This table holds mean nearest-neighbour distance and band gap for 9 crystals that contain caesium. The values come from rSCAN calculations run in GPAW 26.7.0.

| crystal | structure | mean nearest-neighbour distance (Å) | band gap (eV) |
|---|---|---|---|
| Cs2ClF | P4/mbm | 3.0516 | 5.453 |
| Cs2TeBr6 | Fm-3m | 2.9821 | 2.233 |
| CsLaNi4As4 | C2/m | 2.5153 | 0.000 |
| Cs2BrF | P4/mbm | 3.0873 | 4.603 |
| CsYNi4As4 | C2/m | 2.4761 | 0.000 |
| CsLiSe | P4/nmm | 2.9962 | 2.823 |
| CsBr | CsCl type | 3.7404 | 5.126 |
| CsCdF3 | cubic perovskite | 2.4162 | 4.077 |
| CsCl | rock salt | 3.4989 | 5.435 |

The mean nearest-neighbour distance ranges from 2.4162 Å for CsCdF3 up to 3.7404 Å for CsBr. The mean nearest-neighbour distance and the band gap tend to rise together: a larger mean nearest-neighbour distance usually comes with a larger band gap. Compare Cs2TeBr6 with CsCdF3. With 2.9821 Å, Cs2TeBr6 has a larger mean nearest-neighbour distance than CsCdF3 (2.4162 Å), and still its band gap of 2.233 eV is smaller than that of CsCdF3, which is 4.077 eV.